Point defects in crystals that contain indium: maximum atomic spin moment and maximum gap near the Fermi level

For 13 point defects in crystals that contain indium we computed the maximum atomic spin moment and maximum gap near the Fermi level with PBE in the unnamed code, and the results are collected in the table.

| crystal | crystal structure | defect | max. spin moment of an atom (μB) | max. gap near the Fermi level (eV) |
|---|---|---|---|---|
| ScIn2N3 | Cmc2_1 | In vacancy (site 1 of 2), cell of 23 atoms | 0.618 | 0.43 |
| ScInCdO4 | R3m | Cd vacancy, cell of 27 atoms | 0.441 | 1.42 |
| In2CdO4 | spinel | Cd vacancy, cell of 27 atoms | 0.436 | 0.86 |
| In2Ge2O7 | Fd-3m | Ge vacancy, cell of 43 atoms | 0.422 | 0.77 |
| Zn2Al3InO8 | Cm | Al vacancy (site 2 of 3), cell of 27 atoms | 0.385 | 2.23 |
| ZnAlInO4 | R3m | Zn vacancy, cell of 48 atoms | 0.271 | 1.81 |
| AlGaIn2N4 | I-4 | N interstitial, cell of 33 atoms | 0.226 | 0.95 |
| ScAl2In3N6 | P31m | Hg-doped, cell of 36 atoms | 0.177 | 0.84 |
| GaInCu2O4 | P-6m2 | N-doped, cell of 48 atoms | 0.174 | 0.23 |
| Cs6InAs3 | P2_1/m | Cd-doped, cell of 40 atoms | 0.156 | 0.40 |
| Al3InO6 | R3 | Hg-doped, cell of 40 atoms | 0.153 | 2.41 |
| AlInO3 | P6_3/mmc | Mg-doped, cell of 30 atoms | 0.124 | 2.13 |
| AlInP2 | P-4m2 | Pb-doped, cell of 32 atoms | 0.091 | 0.62 |

In this table the maximum atomic spin moment and the maximum gap near the Fermi level show no clear relation to each other.